What follows is a table of formation energy, Debye temperature and shear modulus for 16 crystals of three elements, computed with PET-OMat-S in UPET.

<table>
<tr><th>crystal</th><th>structure</th><th>formation energy (eV/atom)</th><th>elastic Debye temperature (K)</th><th>shear modulus (GPa)</th></tr>
<tr><td>Zr4Si3Ge</td><td>P2/m</td><td>−0.5769</td><td>289</td><td>30.4</td></tr>
<tr><td>CaLiAs</td><td>P-6m2</td><td>−0.9094</td><td>345</td><td>26.4</td></tr>
<tr><td>CdCuSb</td><td>half-Heusler</td><td>0.0039</td><td>222</td><td>26.2</td></tr>
<tr><td>Si14GeSn</td><td>P-42m</td><td>0.0425</td><td>525</td><td>55.6</td></tr>
<tr><td>TiTaSi4</td><td>F222</td><td>−0.5171</td><td>570</td><td>116.2</td></tr>
<tr><td>VInC2</td><td>R3m</td><td>0.6463</td><td>375</td><td>40.9</td></tr>
<tr><td>V3CrTe6</td><td>R-3</td><td>−0.3014</td><td>191</td><td>18.0</td></tr>
<tr><td>HfNbN</td><td>P4/nmm</td><td>−1.1586</td><td>411</td><td>99.8</td></tr>
<tr><td>TaNbN2</td><td>Pm</td><td>−1.1189</td><td>578</td><td>168.6</td></tr>
<tr><td>NbVNi4</td><td>Pmmn</td><td>−0.2130</td><td>426</td><td>73.7</td></tr>
<tr><td>InNiAu2</td><td>P4/mmm</td><td>−0.0893</td><td>188</td><td>28.5</td></tr>
<tr><td>ZrVN2</td><td>Pmmn</td><td>−1.3511</td><td>665</td><td>130.4</td></tr>
<tr><td>Hg4TeSe3</td><td>P-43m</td><td>−0.1803</td><td>148</td><td>15.0</td></tr>
<tr><td>Al2Cu2Pt</td><td>C2/m</td><td>−0.5105</td><td>318</td><td>47.3</td></tr>
<tr><td>SrPdPt</td><td>Imma</td><td>−0.7578</td><td>235</td><td>38.9</td></tr>
<tr><td>TaReW2</td><td>F-43m</td><td>−0.1498</td><td>354</td><td>136.4</td></tr>
</table>

Of the crystals in the table, TaNbN2 has the highest shear modulus (168.6 GPa) and Hg4TeSe3 the lowest shear modulus (15.0 GPa). On the whole, the Debye temperature goes up with the shear modulus: where the shear modulus is higher, the Debye temperature is mostly higher too. The tendency does not hold for TaReW2 and Si14GeSn. Although TaReW2 has a higher shear modulus (136.4 GPa against 55.6 GPa), its Debye temperature (354 K) is lower than that of Si14GeSn (525 K). Averaged over the 3 crystals that contain tantalum, the shear modulus is 140.4 GPa. For the remaining crystals the mean is 48.5 GPa.